Using r2SCAN+D3(BJ)-ATM in the unnamed plane-wave code, we obtained the outward shift of the neighbours, gap between filled and empty levels and maximum shift of a host atom of 17 point defects in crystals that contain indium. The table shows them.

```json
[
  {"crystal": "GaIn5Sb2P4", "crystal structure": "C222", "defect": "In-on-P antisite, cell of 24 atoms", "mean outward shift of neighbours (Å)": 0.165, "gap between filled and empty levels (eV)": 0.000, "max. shift of a host atom (Å)": 0.2},
  {"crystal": "AlIn3P4", "crystal structure": "P-43m", "defect": "In-on-Al antisite, cell of 32 atoms", "mean outward shift of neighbours (Å)": 0.150, "gap between filled and empty levels (eV)": 1.665, "max. shift of a host atom (Å)": 0.1},
  {"crystal": "Ga3InSeS3", "crystal structure": "P3m1", "defect": "In-on-Ga antisite (site 1 of 3), cell of 32 atoms", "mean outward shift of neighbours (Å)": 0.138, "gap between filled and empty levels (eV)": 1.645, "max. shift of a host atom (Å)": 0.2},
  {"crystal": "Ga3InCu4O8", "crystal structure": "P2/m", "defect": "In-on-Ga antisite (site 2 of 3), cell of 32 atoms", "mean outward shift of neighbours (Å)": 0.127, "gap between filled and empty levels (eV)": 1.059, "max. shift of a host atom (Å)": 0.1},
  {"crystal": "GaInCu2O4", "crystal structure": "Pmma", "defect": "Cu vacancy (site 2 of 2), cell of 31 atoms", "mean outward shift of neighbours (Å)": 0.059, "gap between filled and empty levels (eV)": 0.000, "max. shift of a host atom (Å)": 0.1},
  {"crystal": "ScAlIn2O6", "crystal structure": "P-6m2", "defect": "Sc vacancy, cell of 39 atoms", "mean outward shift of neighbours (Å)": 0.043, "gap between filled and empty levels (eV)": 0.338, "max. shift of a host atom (Å)": 0.6},
  {"crystal": "Sc2AlInO6", "crystal structure": "R3", "defect": "O vacancy (site 1 of 2), cell of 39 atoms", "mean outward shift of neighbours (Å)": 0.026, "gap between filled and empty levels (eV)": 2.421, "max. shift of a host atom (Å)": 0.3},
  {"crystal": "In2O3", "crystal structure": "R-3c", "defect": "O vacancy, cell of 39 atoms", "mean outward shift of neighbours (Å)": -0.052, "gap between filled and empty levels (eV)": 1.415, "max. shift of a host atom (Å)": 0.2},
  {"crystal": "Al2InP3", "crystal structure": "P3m1", "defect": "P-on-In antisite, −2.4% biaxial strain in the (0001) plane, cell of 24 atoms", "mean outward shift of neighbours (Å)": -0.052, "gap between filled and empty levels (eV)": 0.000, "max. shift of a host atom (Å)": 0.1},
  {"crystal": "InN", "crystal structure": "wurtzite", "defect": "N vacancy, cell of 35 atoms", "mean outward shift of neighbours (Å)": -0.054, "gap between filled and empty levels (eV)": 0.000, "max. shift of a host atom (Å)": 0.1},
  {"crystal": "Ga3InSb4", "crystal structure": "Amm2", "defect": "Sb vacancy (next to 4 Ga), cell of 31 atoms", "mean outward shift of neighbours (Å)": -0.072, "gap between filled and empty levels (eV)": 0.000, "max. shift of a host atom (Å)": 0.6},
  {"crystal": "ScGaIn2O6", "crystal structure": "R3", "defect": "Ga-on-In antisite (site 2 of 2), cell of 40 atoms", "mean outward shift of neighbours (Å)": -0.119, "gap between filled and empty levels (eV)": 3.079, "max. shift of a host atom (Å)": 0.2},
  {"crystal": "AlGaInSb3", "crystal structure": "Imm2", "defect": "Ga-on-In antisite, cell of 30 atoms", "mean outward shift of neighbours (Å)": -0.132, "gap between filled and empty levels (eV)": 0.627, "max. shift of a host atom (Å)": 0.1},
  {"crystal": "GaInSeS", "crystal structure": "P3m1", "defect": "Se vacancy (next to 3 Ga), cell of 31 atoms", "mean outward shift of neighbours (Å)": -0.133, "gap between filled and empty levels (eV)": 0.312, "max. shift of a host atom (Å)": 0.1},
  {"crystal": "In2CuAgS4", "crystal structure": "P-4m2", "defect": "Ag vacancy, cell of 31 atoms", "mean outward shift of neighbours (Å)": -0.163, "gap between filled and empty levels (eV)": 0.000, "max. shift of a host atom (Å)": 0.2},
  {"crystal": "Ga4In2SeS5", "crystal structure": "–", "defect": "S vacancy (site 1 of 5), sheet, cell of 35 atoms", "mean outward shift of neighbours (Å)": -0.177, "gap between filled and empty levels (eV)": 1.004, "max. shift of a host atom (Å)": 0.4},
  {"crystal": "InAgGeSe4", "crystal structure": "I-4", "defect": "In vacancy, cell of 34 atoms", "mean outward shift of neighbours (Å)": -0.656, "gap between filled and empty levels (eV)": 0.400, "max. shift of a host atom (Å)": 1.1}
]
```

The mean gap between filled and empty levels is 1.946 eV among the 3 crystals that contain scandium and 0.581 eV among the remaining ones. Outward shift of the neighbours and gap between filled and empty levels vary without a clear pattern across the table.